# Elastic constant C11 and bulk modulus of crystals that contain thallium

We calculated the elastic constant C11 and bulk modulus of 12 crystals that contain thallium at the MACE-MPA-0+D3(BJ) level with MACE. The values are listed in the table below. The mean atomic mass listed in the table is not a calculated quantity but follows directly from the chemical formula.

```
crystal              structure  C11 (GPa)  mean atomic mass (u)  bulk modulus (GPa)
TaNbTl2O6               P4/mmm      348.6                 77.86               205.5
NbTlC2                  P6_3mc      122.4                 80.33                73.5
GaTlCu2S4                  I-4       89.3                 66.18                72.4
In3TlCdAs4Se               R3m       81.9                103.99                54.4
AlTlSb2                  P-4m2       79.8                118.72                51.5
NaTlSe2                   R-3m       63.1                 96.33                39.2
GaTlSeS                   P3m1       66.6                 96.28                29.5
GaTlS2                    P3m1       67.2                 84.56                28.0
GaTlTeSe                   R3m       63.4                120.17                27.6
Ga2Tl2TeSe3               P3m1       53.7                114.09                26.9
TlSbO2                    P4mm       63.2                 89.53                22.4
TlPbI3        cubic perovskite       48.7                158.46                21.2
```

In most cases, a crystal whose elastic constant C11 is higher also has a bulk modulus that is higher. GaTlS2 and NaTlSe2 provide a counterexample. The elastic constant C11 of GaTlS2 is higher (67.2 GPa against 63.1 GPa), but the bulk modulus of GaTlS2 is lower (28.0 GPa against 39.2 GPa).